**Results for crystals of space group Pm: volumes per atom**

The values in this table come from PET-MAD-S 1.6 calculations in UPET and cover the volumes per atom of 14 crystals of space group Pm. The calculations do not produce the mean atomic mass. It comes directly from the chemical formula.

```
crystal	volume per atom (Å³)	mean atomic mass (u)
Sc2GaBN4	11.6	28.3
MgZn3O4	11.8	35.6
ZnAl2SnN4	11.9	36.8
ZrV3Si4	14.1	44.5
CrW2TeO12	13.4	46.2
Al3InAs2N2	17.3	46.7
CoNi2IrSi4	12.5	60.1
Nb3Ni4WSi4	13.1	67.5
HfTi2WSi4	15.0	71.3
Co3PtSi2Ge2	13.0	71.7
AlGa7Sb2As5P	23.9	72.8
Al2In8Sb3AsP6	27.4	79.9
HfCoIr2Si4	14.3	91.8
Pt2WMo	15.3	167.5
```

A larger volume per atom tends to go with a higher mean atomic mass in this table. Al3InAs2N2 departs from this tendency: its volume per atom is larger than that of Co3PtSi2Ge2 (17.3 Å³ against 13.0 Å³), yet its mean atomic mass is lower (46.7 u against 71.7 u). Likewise, ZrV3Si4 reaches a larger volume per atom than CoNi2IrSi4, 14.1 Å³ compared with 12.5 Å³, while its mean atomic mass is lower, with 44.5 u for ZrV3Si4 and 60.1 u for CoNi2IrSi4. For the 3 crystals that contain arsenic, the mean volume per atom comes to 22.9 Å³. The remaining crystals average 13.3 Å³.